Calculated mean nearest-neighbour distance, minimum optical phonon frequency and maximum zone-centre phonon frequency without LO shift for crystals that contain arsenic

This table collects calculated mean nearest-neighbour distance, minimum optical phonon frequency and maximum zone-centre phonon frequency without LO shift for 15 crystals that contain arsenic. The method throughout is MACE-MPA-0+D3(BJ), and the program is MACE 0.3.16.

```
crystal               mean nearest-neighbour distance (Å)  min. optical phonon at Γ (cm⁻¹)  max. phonon at Γ, no LO shift (cm⁻¹)
B4AsN3 (P-6m2)                                     1.6276                           -635.6                                  1560
Al2BSbAs2 (Imm2)                                   2.2501                             93.1                                   443
As2Se2O (P4/nmm)                                   2.3582                           -176.6                                   419
Al8As5P3 (P2)                                      2.3942                             91.7                                   410
Al5Sb2As3 (R3m)                                    2.4851                             40.4                                   361
Al4GaAs5 (Imm2)                                    2.4526                             68.0                                   349
Ga3AlAs4 (P3m1)                                    2.4575                             50.2                                   345
ZnSnAsP (I2_12_12_1)                               2.4373                             75.0                                   324
GaInAsP (Pmm2)                                     2.4576                             68.2                                   322
In5SbAs2P2 (I-4m2)                                 2.6242                             40.1                                   307
SbAsTeSe2 (R3m)                                    2.7857                             65.8                                   217
Cd2AsBr (P3m1)                                     2.6513                             25.7                                   213
CuBiAsCl (R3m)                                     2.4425                             17.9                                   208
Sb3AsTe5Se (Cm)                                    2.8147                            -55.0                                   166
AgBiAsI (R3m)                                      2.8872                             43.0                                   150
```

The largest mean nearest-neighbour distance in the table belongs to AgBiAsI (2.8872 Å). The smallest mean nearest-neighbour distance belongs to B4AsN3 (1.6276 Å). Broadly, the mean nearest-neighbour distance moves against the maximum zone-centre phonon frequency without LO shift: a higher maximum zone-centre phonon frequency without LO shift mostly goes with a smaller mean nearest-neighbour distance. Compare Al5Sb2As3 with CuBiAsCl: the maximum zone-centre phonon frequency without LO shift of Al5Sb2As3 is higher (361 cm⁻¹ against 208 cm⁻¹), while its mean nearest-neighbour distance is larger (2.4851 Å against 2.4425 Å). This runs against the tendency. The same departure from the tendency also appears for Al4GaAs5 and ZnSnAsP: the maximum zone-centre phonon frequency without LO shift of Al4GaAs5 is higher (349 cm⁻¹ versus 324 cm⁻¹), but its mean nearest-neighbour distance is larger, at 2.4526 Å compared with 2.4373 Å.

The frequencies in this table follow the common convention that imaginary values are printed with a minus sign. Whenever one appears, the structure it belongs to is not stable in this form. The calculations say nothing about whether each of these crystals can actually be made, and some of them exist only on paper.